In a series of VASP calculations with revTPSS, the band gaps were determined for 9 crystals of two elements, and the table summarizes the outcome. The geometries entering the calculations had been obtained earlier by relaxation with PBEsol. The mean atomic mass is included for comparison. It follows from the formula and is not an outcome of the calculations.

```
crystal,structure,band gap (eV),mean atomic mass (u)
Mn2Sb,P4/nmm,0.000,77.2
IrO2,rutile,0.000,74.7
TaSi,I-4m2,0.000,104.5
ZrSe2,fluorite,0.000,83.1
NbO2,I4_1/a,0.220,41.6
Si3Ge,R3m,0.470,39.2
Si9Ge,I-4m2,0.478,32.5
Na3Sb,P6_3/mmc,0.637,47.7
MoO3,Pnna,1.641,36.0
```

On the whole, the mean atomic mass is lower where the band gap is larger, even if not every pair of crystals follows this pattern. One pair that departs from this trend is Na3Sb and Si3Ge. Although the band gap of Na3Sb is larger (0.637 eV compared with 0.470 eV), its mean atomic mass of 47.7 u is higher than the 39.2 u found for Si3Ge.